### Computed gap between filled and empty levels and maximum atomic spin moment for a set of point defects in crystals that contain gallium

This table summarises the gap between filled and empty levels and maximum atomic spin moment of 15 point defects in crystals that contain gallium. Each value comes from an HSE06 calculation run in VASP. Structural relaxation was carried out separately, using PBE, before the properties were calculated.

```
crystal    crystal structure                                             defect  gap between filled and empty levels (eV)  max. spin moment of an atom (μB)
GaInP2                    Cm                   P interstitial, cell of 37 atoms                                     0.646                             0.158
Al3GaO6                   R3                         Pb-doped, cell of 40 atoms                                     1.163                             0.249
ScGa2InO6              P-3m1                          P-doped, cell of 30 atoms                                     0.000                             0.354
AlGaB4N6                P3m1                                           6.25% Si                                     1.096                             0.083
Ga2CdTe4                 I-4  Te-on-Ga antisite (site 2 of 2), cell of 35 atoms                                     0.642                             0.215
Ga2HgSe4                 I-4                                             25% Ti                                     0.800                             0.852
GaInSbAs                P3m1                As-on-Ga antisite, cell of 36 atoms                                     0.000                             0.001
YScGaN3                 P3m1                          C-doped, cell of 24 atoms                                     0.534                             0.312
ScAl2GaN4                 Pm     25% O, +1.6% biaxial strain in the (001) plane                                     0.000                             0.155
GaInAs2                 P3m1                As-on-Ga antisite, cell of 36 atoms                                     0.579                             0.001
Al3GaInN5                R3m                         Pb-doped, cell of 40 atoms                                     0.544                             0.288
AlGaSbAs                Pmm2                                             25% Fe                                     0.000                             3.301
GaS                        –                  Sb-doped, sheet, cell of 36 atoms                                     0.765                             0.252
GaTe                       –                  Sb-doped, sheet, cell of 36 atoms                                     0.371                             0.199
SrGaSnH                 P3m1                          P-doped, cell of 36 atoms                                     0.000                             0.067
```

For the 3 entries that contain arsenic, the mean maximum atomic spin moment comes to 1.101 μB. For all other entries it is 0.265 μB. The maximum atomic spin moment does not appear to follow the gap between filled and empty levels in any consistent way here.